### Calculated ionisation energy, mean nearest-neighbour distance and minimum direct gap for sheets that contain bromine

This table gives computed ionisation energy, mean nearest-neighbour distance and minimum direct gap for 6 sheets that contain bromine. The calculations used r2SCAN+D3(BJ) as implemented in the unnamed plane-wave code.

```
crystal,form,ionisation energy (eV),mean nearest-neighbour distance (Å),minimum direct gap (eV)
CdBr2,"parallel, Br over a deeper Br",7.58,2.79,3.7
BiBrO,single layer,7.56,2.61,3.4
AuBr,3 layers,5.51,2.48,2.0
IrBr3,2 layers,5.96,2.49,2.0
Nb2SeS3Br4,3 layers,5.74,2.43,1.5
NbBr2O,single layer,5.96,2.22,1.3
```

At 3.7 eV, CdBr2 shows the largest minimum direct gap of the set. NbBr2O shows the smallest, with 1.3 eV. A larger mean nearest-neighbour distance usually goes with a larger minimum direct gap in this set.